Calculated mean nearest-neighbour distance, density of states near the Fermi level and density of crystals of space group Pm-3m

For 14 crystals of space group Pm-3m, the mean nearest-neighbour distance, density of states near the Fermi level and density given below were obtained from r2SCAN calculations performed with GPAW.

```
crystal   mean nearest-neighbour distance (Å)  DOS within 0.2 eV of the Fermi level (states/eV per atom)  density (g/cm³)
Ta3InC                                   2.34                                                      1.277           13.707
Sc3InB                                   2.53                                                      0.871            4.221
LaPd3B                                   2.38                                                      0.818            9.159
Ti3AlSi                                  2.48                                                      0.773            3.436
In                                       3.03                                                      0.516            6.825
Sc3InN                                   2.41                                                      0.474            4.949
Hg3PbTe4                                 3.10                                                      0.468            9.149
Ga4C                                     2.33                                                      0.411            6.023
YAg3B                                    2.42                                                      0.375            7.897
Zn4TeSe3                                 2.71                                                      0.333            6.493
ZrTa3C4                                  2.26                                                      0.277           12.292
Mg3CuO4                                  2.10                                                      0.169            4.472
Y3InP4                                   2.83                                                      0.155            4.620
CaGa6                                    2.60                                                      0.148            3.681
```

The largest mean nearest-neighbour distance in the table is that of Hg3PbTe4, at 3.10 Å, whereas Mg3CuO4, at 2.10 Å, has the smallest. We find no systematic dependence of the mean nearest-neighbour distance on the density among these crystals. For LaPd3B and Hg3PbTe4, the density is almost equal (9.159 g/cm³ and 9.149 g/cm³), but the mean nearest-neighbour distance is 2.38 Å and 3.10 Å, respectively.